### Density of states near the Fermi level and substitution energy of strontium-doped crystals

The calculations cover 7 strontium-doped crystals. They were run with PBE in GPAW 26.7.0. The table collects the resulting density of states near the Fermi level and substitution energy.

| crystal | crystal structure | defect | DOS within 0.4 eV of the Fermi level (states/eV per atom) | substitution energy (eV) |
|---|---|---|---|---|
| K | bcc | Sr-doped, cell of 32 atoms | 0.81 | 0.40 |
| Ba5Si3 | P4/ncc | Sr-doped, cell of 32 atoms | 0.63 | -0.11 |
| CsOs2O6 | Fd-3m | Sr-doped, cell of 36 atoms | 0.57 | -1.49 |
| YGa5Co | P4/mmm | Sr-doped, cell of 28 atoms | 0.35 | 1.56 |
| YB2C2 | P4/mbm | Sr-doped, cell of 40 atoms | 0.16 | 1.10 |
| LiZnSb | Pmmn | Sr-doped, +0.5% biaxial strain in the (100) plane, cell of 24 atoms | 0.13 | -0.38 |
| YB6 | Pm-3m | Sr-doped, cell of 56 atoms | 0.12 | -0.35 |

Compare the substitution energy with the density of states near the Fermi level. No clear pattern connects the two in this table. The range of the substitution energy runs from -1.49 eV for Sr-doped CsOs2O6 to 1.56 eV for Sr-doped YGa5Co. The mean substitution energy is 0.77 eV for the 3 crystals that contain yttrium. It is -0.40 eV for the others.